### Films that contain aluminium: surface energy, work function and mean nearest-neighbour distance

The surface energy, work function and mean nearest-neighbour distance below were calculated for 9 films that contain aluminium with PBE, using VASP.

```
crystal        crystal structure    film  surface energy (J/m²)  work function (eV)  mean nearest-neighbour distance (Å)
MgAl(10-10)                 R-3m   3.5 Å                  0.822                 3.8                                2.858
AlInCu(110)         half-Heusler   8.6 Å                  0.854                 4.4                                2.621
Al5In(010)                  C2/m   4.5 Å                  0.902                 4.3                                2.946
Al3Cu2(10-11)               R-3m   7.3 Å                  1.027                 4.2                                2.517
ZnAl4Pd(100)                I422  12.4 Å                  1.033                 4.3                                2.567
AlNi(001)                   Pmmn  15.3 Å                  1.206                 3.9                                2.452
TiAl4(001)                  Immm  21.1 Å                  1.298                 4.6                                2.778
AlCo(110)              CsCl type  18.1 Å                  2.121                 4.9                                2.445
AlMo3(010)                  Immm   8.8 Å                  2.385                 4.7                                2.645
```

The largest work function belongs to AlCo(110) at 4.9 eV, the smallest work function to MgAl(10-10) at 3.8 eV. On the whole, the surface energy is higher where the work function is larger. Not all crystals follow this. AlInCu(110) has a larger work function than AlNi(001) (4.4 eV against 3.9 eV) but a lower surface energy (0.854 J/m² against 1.206 J/m²).